# Crystals that contain indium: mean nearest-neighbour distance and density

The table lists the mean nearest-neighbour distance and density of 16 crystals that contain indium, calculated with SevenNet-0+D3(BJ) in SevenNet. The mean atomic mass is not a result of the calculations but follows directly from the chemical formula.

```json
[
  {"crystal": "InBiTe3 (C2/m)", "mean atomic mass (u)": 141, "mean nearest-neighbour distance (Å)": 3.008, "density (g/cm³)": 7.38},
  {"crystal": "SrInAs (P3m1)", "mean atomic mass (u)": 92, "mean nearest-neighbour distance (Å)": 2.905, "density (g/cm³)": 5.29},
  {"crystal": "CaIn2P2 (P6_3/mmc)", "mean atomic mass (u)": 66, "mean nearest-neighbour distance (Å)": 2.679, "density (g/cm³)": 4.51},
  {"crystal": "InSe (C2/m)", "mean atomic mass (u)": 97, "mean nearest-neighbour distance (Å)": 2.664, "density (g/cm³)": 6.31},
  {"crystal": "In4TeSeS2 (R3m)", "mean atomic mass (u)": 91, "mean nearest-neighbour distance (Å)": 2.641, "density (g/cm³)": 5.30},
  {"crystal": "In8TeSe4S3 (P3m1)", "mean atomic mass (u)": 91, "mean nearest-neighbour distance (Å)": 2.637, "density (g/cm³)": 5.23},
  {"crystal": "In2SeS (R3m)", "mean atomic mass (u)": 85, "mean nearest-neighbour distance (Å)": 2.595, "density (g/cm³)": 5.02},
  {"crystal": "GaInSeS (R3m)", "mean atomic mass (u)": 74, "mean nearest-neighbour distance (Å)": 2.505, "density (g/cm³)": 4.85},
  {"crystal": "In2HgS4 (I-4)", "mean atomic mass (u)": 80, "mean nearest-neighbour distance (Å)": 2.497, "density (g/cm³)": 5.20},
  {"crystal": "GaInP2 (P3m1)", "mean atomic mass (u)": 62, "mean nearest-neighbour distance (Å)": 2.409, "density (g/cm³)": 4.50},
  {"crystal": "CuInS2 (Ama2)", "mean atomic mass (u)": 61, "mean nearest-neighbour distance (Å)": 2.322, "density (g/cm³)": 4.84},
  {"crystal": "ScInN2 (R-3m)", "mean atomic mass (u)": 47, "mean nearest-neighbour distance (Å)": 2.264, "density (g/cm³)": 6.59},
  {"crystal": "Sr2TaInO6 (Fm-3m)", "mean atomic mass (u)": 57, "mean nearest-neighbour distance (Å)": 2.180, "density (g/cm³)": 6.80},
  {"crystal": "Sc3InO6 (Pc)", "mean atomic mass (u)": 35, "mean nearest-neighbour distance (Å)": 2.087, "density (g/cm³)": 4.93},
  {"crystal": "Al2InN3 (Immm)", "mean atomic mass (u)": 35, "mean nearest-neighbour distance (Å)": 2.031, "density (g/cm³)": 5.96},
  {"crystal": "Lu4NbInO10 (Cc)", "mean atomic mass (u)": 67, "mean nearest-neighbour distance (Å)": 2.019, "density (g/cm³)": 7.31}
]
```

The mean nearest-neighbour distance ranges from 2.019 Å for Lu4NbInO10 to 3.008 Å for InBiTe3. A larger mean nearest-neighbour distance is, for most entries, accompanied by a higher mean atomic mass. This does not apply to every pair. CaIn2P2 has a larger mean nearest-neighbour distance than In2SeS (2.679 Å and 2.595 Å) and nevertheless a lower mean atomic mass (66 u and 85 u).